## Electron affinity and minimum direct gap of films that contain sulfur

Each row of the table is one of 20 films that contain sulfur, and the columns give the electron affinity and minimum direct gap. These values were obtained by calculation with r2SCAN in VASP.

| crystal | crystal structure | film | electron affinity (eV) | minimum direct gap (eV) |
|---|---|---|---|---|
| Na2S(111) | antifluorite | 7.5 Å | 1.205 | 2.97 |
| Li2S(110) | antifluorite | 8.1 Å | 1.442 | 4.20 |
| Ca3SeS2(11-20) | P-6m2 | 6.0 Å | 2.300 | 2.29 |
| Pb2TeS(11-20) | R-3m | 4.4 Å | 3.186 | 1.93 |
| MgCd4Te4S(010) | Cm | 4.6 Å | 3.281 | 2.59 |
| MgCdSeS(11-20) | P3m1 | 4.2 Å | 3.365 | 3.26 |
| ZnS(110) | zinc blende | 11.4 Å | 3.389 | 2.93 |
| Zn5TeSe2S2(100) | Imm2 | 6.0 Å | 3.486 | 1.93 |
| MgNb2S4(100) | Pnnm | 5.7 Å | 3.687 | 0.52 |
| InCdSbS(11-20) | R3m | 8.8 Å | 3.825 | 1.51 |
| Ga2SeS(100) | Pmn2_1 | 9.3 Å | 4.040 | 1.77 |
| ZnCdSeS(010) | Pmc2_1 | 21.1 Å | 4.148 | 1.74 |
| InAgS2(110) | I-42d | 6.3 Å | 4.181 | 1.90 |
| Cd3Hg2Se2S3(11-20) | R3m | 6.4 Å | 4.279 | 1.53 |
| Ag2S(100) | P4_32_12 | 4.5 Å | 4.291 | 0.79 |
| TlS(100) | I4/mcm | 7.7 Å | 4.359 | 1.80 |
| Cu2SnS3(010) | Cc | 17.5 Å | 4.767 | 0.24 |
| ZrHfS4(100) | I-4m2 | 7.6 Å | 4.893 | 1.56 |
| TaAgS3(110) | Cmcm | 6.5 Å | 5.024 | 0.75 |
| TiSnS4(110) | Imma | 5.0 Å | 5.080 | 1.19 |

There is a tendency here, though not a strict law. A larger minimum direct gap generally goes with a smaller electron affinity. TlS(100) and MgNb2S4(100) run against this tendency. TlS(100) has the larger minimum direct gap of the two (1.80 eV and 0.52 eV), while its electron affinity is larger (4.359 eV and 3.687 eV). Scanning the minimum direct gap column, you will find the largest value for Li2S(110), at 4.20 eV, and the smallest for Cu2SnS3(010), at 0.24 eV.